Here we compare 9 crystals that contain molybdenum by their densities of states near the Fermi level. The values are not measured but calculated, with r2SCAN in Quantum ESPRESSO. The geometries were not relaxed with the method used here but beforehand with PBE. The mean atomic mass is not a result of the calculations. It follows directly from the chemical formula.

| crystal | structure | mean atomic mass (u) | DOS within 0.2 eV of the Fermi level (states/eV per atom) |
|---|---|---|---|
| Nb2Co3Mo3 | Amm2 | 81.31 | 1.17 |
| ZrMoO4F2 | Pmmm | 36.15 | 0.19 |
| HfMoO4F2 | Pmmm | 47.05 | 0.20 |
| TaWMo2P4 | Pmm2 | 85.07 | 0.37 |
| WMoN2 | P-3m1 | 76.95 | 0.44 |
| HfMoN2 | P-6m2 | 75.61 | 0.23 |
| MoSi2 | I4/mmm | 50.71 | 0.07 |
| TaNbMo2P4 | P3m1 | 73.71 | 0.44 |
| WMo | Cmmm | 139.90 | 0.49 |

By and large, mean atomic mass and density of states near the Fermi level rise together in this table, with a higher mean atomic mass usually meaning a higher density of states near the Fermi level. The tendency has exceptions. One is TaWMo2P4, which has a higher mean atomic mass than WMoN2 (85.07 u against 76.95 u) but a density of states near the Fermi level of 0.37 states/eV per atom, lower than the 0.44 states/eV per atom of WMoN2. Looking down the column for density of states near the Fermi level, we find the highest value for Nb2Co3Mo3 (1.17 states/eV per atom) and the lowest for MoSi2 (0.07 states/eV per atom).